**Mean nearest-neighbour distance, density and density of states near the Fermi level of crystals that contain niobium: calculated values**

The table lists the mean nearest-neighbour distance, density and density of states near the Fermi level of 11 crystals that contain niobium, as calculated at the optB88-vdW level with CP2K. The mean atomic mass is not a result of the calculations but follows directly from the chemical formula.

| crystal | mean nearest-neighbour distance (Å) | mean atomic mass (u) | density (g/cm³) | DOS within 0.2 eV of the Fermi level (states/eV per atom) |
|---|---|---|---|---|
| Zr5Nb (Pmmm) | 3.004 | 92 | 6.80 | 1.472 |
| TaNbMo (P3m1) | 2.785 | 123 | 11.83 | 0.924 |
| Ta2NbW3 (Cmm2) | 2.764 | 168 | 16.34 | 0.754 |
| TaNbTe2Se2 (P3m1) | 2.694 | 114 | 7.37 | 0.979 |
| NbMoTeSe3 (P3m1) | 2.632 | 92 | 6.50 | 0.572 |
| TiNbSi2Ge2 (C2) | 2.614 | 57 | 5.98 | 0.347 |
| NbP (WC type) | 2.560 | 62 | 6.31 | 0.311 |
| NbN (WC type) | 2.246 | 53 | 8.00 | 0.119 |
| TaNbC2 (R-3m) | 2.230 | 74 | 11.03 | 0.340 |
| TaNbCN (R3m) | 2.189 | 75 | 11.23 | 0.288 |
| NbWC (R3m) | 2.146 | 96 | 12.00 | 0.614 |

- A larger mean nearest-neighbour distance is, in most cases, accompanied by a higher density of states near the Fermi level.
- Not every pair fits. For NbP the mean nearest-neighbour distance is 2.560 Å and the density of states near the Fermi level is 0.311 states/eV per atom. For NbWC they are 2.146 Å and 0.614 states/eV per atom. The density of states near the Fermi level of NbP is lower, although its mean nearest-neighbour distance is larger.
- Of all entries, Zr5Nb has the largest mean nearest-neighbour distance and NbWC the smallest, with 3.004 Å and 2.146 Å respectively.